Calculated maximum gap near the Fermi level and maximum atomic spin moment of point defects in crystals that contain oxygen

For 8 point defects in crystals that contain oxygen, the table lists maximum gap near the Fermi level and maximum atomic spin moment as calculated at the PBE+D3(BJ) level in CP2K 2026.2. All structures used here had first been relaxed with LDA.

```
crystal    crystal structure                                     defect  max. gap near the Fermi level (eV)  max. spin moment of an atom (μB)
BaSrS2O6                  Pm                                   12.5% Bi                                3.80                             0.235
SiO2                  P3_121           H interstitial, cell of 28 atoms                                3.59                             0.625
Si2CO6                    C2           H interstitial, cell of 37 atoms                                3.13                             0.765
AlGa2InO6                 R3                 Cd-doped, cell of 40 atoms                                2.71                             0.133
LuAlO3                   R32                                    16.7% P                                1.77                             0.782
Ge4SN4O                   Cm  N vacancy (site 2 of 2), cell of 29 atoms                                0.93                             0.331
MgZnCd2O4               P3m1                 Cu-doped, cell of 32 atoms                                0.38                             0.644
CdCu2O4             I4_1/amd               Cd vacancy, cell of 27 atoms                                0.20                             0.335
```

The maximum gap near the Fermi level ranges from 0.20 eV for the Cd vacancy in CdCu2O4 to 3.80 eV for BaSrS2O6 with 12.5% Bi. In this set, knowing the maximum gap near the Fermi level of a crystal tells little about its maximum atomic spin moment.